### Calculated elastic constant C11 and elastic constant C12 for crystals of space group I4/mmm

The table gives calculated elastic constant C11 and elastic constant C12 for 16 crystals of space group I4/mmm. The calculations were done in UPET at the PET-OMat-S level.

```
crystal	C11 (GPa)	C12 (GPa)
Au3Sn	105.31	86.3
Co2NiAg	195.88	164.7
TiAl2Co2	196.66	74.4
FeCo2Ni2	322.50	75.6
SrVAs2	109.62	44.9
Co3Pt2Si10	228.25	74.9
ZrTi2N3	445.06	193.8
Pb5Te4S	64.14	41.4
Mg2FeNi4RhC2	258.99	157.0
Bi2TeO2	130.24	69.0
Mn2CoNi12Pd	324.21	77.3
Zr4As4C	128.07	73.9
Li2YB2C	138.99	113.6
Ti2CrN3	456.36	170.9
Co2Cu	289.51	80.4
Sr2MnS4	83.98	31.6
```

Of all the crystals in the table, ZrTi2N3 has the highest elastic constant C12 (193.8 GPa) and Sr2MnS4 the lowest (31.6 GPa). In general, the elastic constant C11 and the elastic constant C12 go up together, although not in every case. TiAl2Co2 and Au3Sn depart from this pattern. The elastic constant C11 is higher for TiAl2Co2 (196.66 GPa) than for Au3Sn (105.31 GPa), yet the elastic constant C12 of TiAl2Co2, at 74.4 GPa, is lower than the 86.3 GPa found for Au3Sn. FeCo2Ni2 compared with Co2NiAg does not follow the tendency either. With 322.50 GPa against 195.88 GPa, FeCo2Ni2 has the higher elastic constant C11, yet FeCo2Ni2 has an elastic constant C12 of 75.6 GPa, which is lower than the 164.7 GPa we got for Co2NiAg. On average, the elastic constant C12 is 146.4 GPa for the 3 crystals that contain titanium and 83.9 GPa for the rest. The elastic constant C11 is almost the same for Co2NiAg (195.88 GPa) and TiAl2Co2 (196.66 GPa), while the elastic constant C12 differs clearly: 164.7 GPa against 74.4 GPa.